### A table of band gap and effective electron mass for crystals that contain phosphorus

For this table we took 8 crystals that contain phosphorus and ran PBE+D4 calculations in CP2K to get their band gap and effective electron mass. The geometries came from an earlier relaxation with PBEsol. We did not compute the mean atomic mass. We just read it off the chemical formula.

| crystal | structure | band gap (eV) | electron mass (mₑ) | mean atomic mass (u) |
|---|---|---|---|---|
| GaBP2 | P3m1 | 0.34 | 0.32 | 36 |
| AlGa5P4N2 | Cm | 0.32 | 0.12 | 44 |
| AlInAsP | I2_12_12_1 | 1.26 | 0.10 | 62 |
| AlGa4InAs2P4 | Cm | 1.22 | 0.10 | 58 |
| AlGa3In8P12 | P1 | 0.90 | 0.08 | 64 |
| GaIn3P4 | R3m | 0.54 | 0.07 | 67 |
| AlGa3As3P | R3m | 0.95 | 0.07 | 61 |
| GaIn5P6 | P3m1 | 0.51 | 0.07 | 69 |

- The 5 crystals that contain indium had a mean effective electron mass of 0.08 mₑ, compared with 0.17 mₑ for the others.
- As a tendency rather than a strict rule, the crystals with the larger effective electron masses had the lower mean atomic masses.
- Take AlGa3In8P12 and AlGa3As3P. AlGa3In8P12 had a larger effective electron mass (0.08 mₑ vs. 0.07 mₑ) but a higher mean atomic mass (64 u vs. 61 u), which went against the trend.